## Crystals of space group Fm-3m compared by Grüneisen parameter and Poisson's ratio

Here 7 crystals of space group Fm-3m are set side by side by their Grüneisen parameter and Poisson's ratio. Every value was computed with PBEsol using VASP 6.6.1.

| crystal | Grüneisen parameter at 300 K | Poisson's ratio |
|---|---|---|
| Nb3W | 1.730 | 0.397 |
| ZnPt6Sn | 2.747 | 0.350 |
| LaMg3 | 1.357 | 0.218 |
| Ta3Au | 1.979 | 0.377 |
| BaSr3 | 1.043 | 0.267 |
| NbMo3 | 1.558 | 0.309 |
| Sr6SnPbO2 | 1.511 | 0.182 |

The highest Poisson's ratio in the table belongs to Nb3W, at 0.397, while Sr6SnPbO2 sits at the other end with 0.182. As a rule, crystals with a larger Grüneisen parameter here also have a higher Poisson's ratio, though the pattern is not without exceptions. Not every crystal follows suit. Although ZnPt6Sn exceeds Nb3W in Grüneisen parameter, with 2.747 against 1.730, its Poisson's ratio of 0.350 is lower than that of Nb3W, which is 0.397. Another counterexample comes from Sr6SnPbO2 and BaSr3. Although Sr6SnPbO2 has a larger Grüneisen parameter (1.511 versus 1.043), its Poisson's ratio is lower than that of BaSr3, at 0.182 against 0.267.